We calculated the elastic constant C11, longitudinal speed of sound, elastic constant C33 and mean nearest-neighbour distance of 7 crystals that contain nickel with MACE-MPA-0, using MACE, and collected the results in the table below.

```
crystal,C11 (GPa),longitudinal speed of sound (km/s),C33 (GPa),mean nearest-neighbour distance (Å)
Co2NiRu (R3m),415.96,6.285,403.6,2.498
ZnAl4Ni (I422),164.09,6.177,194.3,2.544
Fe2Ni3 (R-3m),287.63,5.737,349.2,2.517
FeNi2Pd (R3m),299.26,5.597,351.5,2.541
ZnNiRu2 (P4/mmm),236.71,4.978,220.2,2.607
YVNi2Sn2 (R3m),143.93,4.462,141.9,2.526
NiAgPt2 (P4/mmm),225.73,4.058,223.8,2.751
```

The highest elastic constant C11 in the table was found for Co2NiRu, at 415.96 GPa, and the lowest for YVNi2Sn2, at 143.93 GPa. In general, a higher elastic constant C11 went together with a higher elastic constant C33, although not in every case. The comparison of ZnNiRu2 with NiAgPt2 ran counter to this: an elastic constant C11 of 236.71 GPa against 225.73 GPa came with an elastic constant C33 of 220.2 GPa against 223.8 GPa, so the elastic constant C33 of ZnNiRu2 was lower.